The table lists mean nearest-neighbour distance and band gap for 6 films with (010) faces that contain oxygen, calculated with revPBE in SIESTA 5.4.2.

| crystal | crystal structure | film | mean nearest-neighbour distance (Å) | band gap (eV) |
|---|---|---|---|---|
| TiSnO4(010) | – | 10 Å, O at the surface | 1.9921 | 1.4 |
| TcO2(010) | P2_1/c | 9.5 Å | 1.9467 | 0.0 |
| Ti3Sn3S2O10(010) | – | 10 Å, S at the surface | 2.0556 | 0.0 |
| Ti3Sn3Se2O10(010) | – | 10 Å, Se at the surface | 2.0723 | 0.0 |
| Ta2O5(010) | Pmmn | 19.7 Å | 1.9170 | 1.1 |
| TiO2(010) | Pnma | 3.7 Å | 1.8325 | 3.3 |

Crystals with a larger mean nearest-neighbour distance mostly have a smaller band gap, with some exceptions. TiSnO4(010) and TcO2(010) go against this: TiSnO4(010) has the larger mean nearest-neighbour distance (1.9921 Å against 1.9467 Å) but the larger band gap (1.4 eV against 0.0 eV). Mean nearest-neighbour distance spans from 1.8325 Å for TiO2(010) to 2.0723 Å for Ti3Sn3Se2O10(010).